## Crystals of three elements: minimum direct gaps

The table below gives the minimum direct gaps of 19 crystals of three elements, which I calculated with SCAN in GPAW. I took the structures from an earlier relaxation at the PBE level. Note on the table: the mean atomic mass is taken from the formula and is not a calculated quantity.

```
crystal                    mean atomic mass (u)  minimum direct gap (eV)
Zr3HfO8 (P-4m2)                              48                    4.734
LuScO3 (P3m1)                                54                    4.363
CsRbI2 (R-3m)                               118                    4.284
CdSO4 (Pmn2_1)                               35                    3.811
ScGaN2 (R-3m)                                36                    3.097
CsRbH2 (R-3m)                                55                    2.885
AlCuO2 (R-3m)                                31                    2.864
HfTiO4 (Cmmm)                                48                    2.542
SnPbO3 (Amm2)                                75                    2.441
Al2GaP3 (P3m1)                               36                    2.401
BaTiO3 (cubic perovskite)                    47                    2.278
CsNa2S3 (Amm2)                               46                    2.052
KBiS2 (R-3m)                                 78                    1.897
AlInP2 (R3m)                                 51                    1.871
ScAlN2 (I4_1/amd)                            25                    1.551
Ga5InN6 (Cm)                                 46                    1.470
ZrGeO4 (P-4m2)                               38                    1.306
LuAuSn (half-Heusler)                       164                    0.679
NaLiSi2 (Imm2)                               22                    0.439
```

In this set, knowing the minimum direct gap of a crystal tells little about its mean atomic mass. Although the minimum direct gap of LuScO3 (4.363 eV) is close to that of CsRbI2 (4.284 eV), their values of mean atomic mass, 54 u and 118 u, are well separated.